## Films with (110) faces: surface energy and mean nearest-neighbour distance

For 10 films with (110) faces, the surface energy and mean nearest-neighbour distance were calculated with PET-OMAD-S in UPET and collected in the table below.

```
crystal,crystal structure,film,surface energy (J/m²),mean nearest-neighbour distance (Å)
AlSb(110),zinc blende,11.0 Å,0.609,2.6488
LaHg(110),CsCl type,13.8 Å,0.647,3.2849
NbP(110),I4_1md,14.2 Å,2.375,2.4819
Pb3SeS2(110),I4/mmm,6.1 Å,0.170,2.7079
CuBr(110),zinc blende,7.9 Å,0.053,2.3773
AlGaInAs3(110),C222_1,11.0 Å,1.098,2.5287
CdCN2(110),I-42d,6.9 Å,0.268,1.4478
ZrTi2N2O(110),I4mm,4.4 Å,1.077,2.0923
AuPt(110),P4/mmm,12.1 Å,1.635,2.7727
ZrSi(110),Cmcm,13.9 Å,2.368,2.5715
```

Of the crystals listed, NbP(110) had the highest surface energy, 2.375 J/m², and CuBr(110) had the lowest surface energy, 0.053 J/m². In these data, the surface energy did not follow the mean nearest-neighbour distance in any recognisable way. AlGaInAs3(110) and ZrSi(110) had nearly the same mean nearest-neighbour distance, 2.5287 Å and 2.5715 Å, but clearly different values of surface energy, 1.098 J/m² and 2.368 J/m².